The table below lists the outward shift of the neighbours, maximum gap near the Fermi level and maximum shift of a host atom of 13 point defects in crystals that contain nitrogen, all calculated with PBEsol in VASP.

```
crystal	crystal structure	defect	mean outward shift of neighbours (Å)	max. gap near the Fermi level (eV)	max. shift of a host atom (Å)
Na2LiN3O6	Imm2	O vacancy (site 1 of 2), cell of 23 atoms	-0.34	1.4	0.4
Hf3Si3N8	C2	Hf vacancy (site 1 of 2), cell of 27 atoms	-0.28	0.8	1.1
Si2GeSn3N8	Pm	Si-on-Sn antisite (site 2 of 3), cell of 28 atoms	-0.23	1.4	0.3
YScAl2N4	P2/m	Al-on-Y antisite, cell of 32 atoms	-0.15	0.9	0.2
Sc5Al2N7	C2/m	Al-on-Sc antisite (site 3 of 3), cell of 42 atoms	-0.08	0.4	0.1
AlGa2N3	Cmc2_1	Al-on-Ga antisite (site 2 of 2), cell of 24 atoms	-0.04	2.7	0.0
Al2GaN3	Cm	N vacancy (site 4 of 6), cell of 23 atoms	-0.02	2.4	0.0
AlN	wurtzite	N-on-Al antisite, cell of 36 atoms	0.03	1.5	0.2
Sc5InN6	P-3m1	In-on-Sc antisite (site 1 of 3), cell of 36 atoms	0.06	0.4	0.1
YSc4In2N7	Cm	Y-on-Sc antisite (site 4 of 4), cell of 28 atoms	0.07	0.8	0.1
Sc5Al3N8	Cmm2	Sc-on-Al antisite (site 1 of 2), cell of 32 atoms	0.07	0.3	0.1
Si3Ge3N8	P3	Ge vacancy (site 1 of 2), cell of 27 atoms	0.08	2.6	0.3
LiNO3	R-3c	N-on-Li antisite, cell of 40 atoms	0.12	1.2	0.2
```

No clear pattern connects maximum gap near the Fermi level with outward shift of the neighbours across the table. Of the crystals listed, 5 contain scandium. Their mean maximum gap near the Fermi level is 0.6 eV, while the others have a mean of 1.8 eV.